Computed surface energy and mean nearest-neighbour distance of films that contain silicon

This entry records surface energy and mean nearest-neighbour distance of 11 films that contain silicon. The values were calculated with PET-OMAD-S, using UPET.

```
crystal         crystal structure    film  surface energy (J/m²)  mean nearest-neighbour distance (Å)
Si5Ge4C(11-20)                R3m   5.6 Å                  0.870                               2.2522
TiSi(010)                    Cmmm  12.6 Å                  1.270                               2.6247
LiYSi(10-10)                P-62m   6.0 Å                  1.393                               2.6991
Si3GeC2(100)                I-4m2   8.1 Å                  1.401                               1.9487
TiTaSi4(100)                 C2/m   6.8 Å                  1.492                               2.5470
SiGeO4(010)                    Pc   7.1 Å                  1.502                               1.6289
Pd2Si(10-10)                P-62m  22.2 Å                  1.693                               2.4365
TiSiGe(100)                  Fdd2   3.7 Å                  1.840                               2.4848
WMoSi2Ge2(010)               Amm2   9.3 Å                  1.897                               2.5602
IrSi(100)                    Pnma   8.4 Å                  2.773                               2.3856
CoNiSi2(010)               Pmc2_1  11.6 Å                  3.293                               2.2363
```

The largest mean nearest-neighbour distance was found for LiYSi(10-10), at 2.6991 Å. The smallest mean nearest-neighbour distance was that of SiGeO4(010), at 1.6289 Å. Across these crystals, the mean nearest-neighbour distance showed no clear dependence on the surface energy. A similar surface energy (1.393 J/m² for LiYSi(10-10), 1.401 J/m² for Si3GeC2(100)) did not mean a similar mean nearest-neighbour distance, which came out as 2.6991 Å and 1.9487 Å.